Table: energy above the bulk and density of states near the Fermi level for sheets that contain tungsten

The energy above the bulk and density of states near the Fermi level of 14 sheets that contain tungsten follow, all computed in GPAW with r2SCAN+D3(BJ).

| crystal | form | energy above the bulk (J/m²) | DOS within 0.2 eV of the Fermi level (states/eV per atom) |
|---|---|---|---|
| WTe2 | 2 layers | 0.43 | 0.147 |
| NbW3SeS7 | single layer | 0.48 | 0.262 |
| NbWS4 | 2 layers | 0.48 | 0.408 |
| HfWSe4 | 2 layers | 0.43 | 0.457 |
| ReWMo2S8 | 2 layers | 0.46 | 0.352 |
| WMoTe4 | 2 layers | 0.44 | 0.157 |
| W2Te3S | 2 layers | 0.42 | 0.151 |
| NbWTe4 | single layer | 0.48 | 0.610 |
| NbWTe2S2 | single layer | 0.52 | 0.578 |
| TaWS4 | single layer | 0.48 | 0.376 |
| TaWTe2S2 | single layer | 0.51 | 0.536 |
| TaWMo2S8 | single layer | 0.47 | 0.234 |
| VWS4 | single layer | 0.49 | 0.436 |
| TaWMoS6 | single layer | 0.48 | 0.280 |

At the top in density of states near the Fermi level stands NbWTe4 with 0.610 states/eV per atom, at the bottom WTe2 with 0.147 states/eV per atom. Across the table, energies above the bulk and densities of states near the Fermi level mostly rise together. Not every pair follows the rule. The energy above the bulk of NbW3SeS7 is higher than that of HfWSe4, 0.48 J/m² against 0.43 J/m², yet its density of states near the Fermi level, 0.262 states/eV per atom, is lower than that of HfWSe4, 0.457 states/eV per atom. The mean density of states near the Fermi level is 0.464 states/eV per atom for the 4 crystals that contain niobium and 0.313 states/eV per atom for all others.